Table of band gaps for crystals that contain phosphorus

The following table holds calculated values. It gives the band gaps for 9 crystals that contain phosphorus. The calculations used rev-vdW-DF2 in Quantum ESPRESSO 7.5. The formula of each crystal gives its mean atomic mass. No calculation is involved in that value.

```
crystal          band gap (eV)  mean atomic mass (u)
LuTlPI (R3m)               1.6                 134.3
P2Te (P4/nmm)              0.0                  63.2
CoPSe3 (R-3)               0.0                  65.4
AlB3P2N2 (Pmm2)            0.5                  18.7
SiPbP2 (P3m1)              0.2                  74.3
GaB3PN3 (Pmm2)             1.5                  21.9
AlBPN (P3m1)               0.0                  20.7
P2TeSeS (C2/m)             0.5                  60.1
AlB3P4 (Pmm2)              0.8                  22.9
```

Sorting these crystals by band gap gives no clear pattern in the mean atomic mass.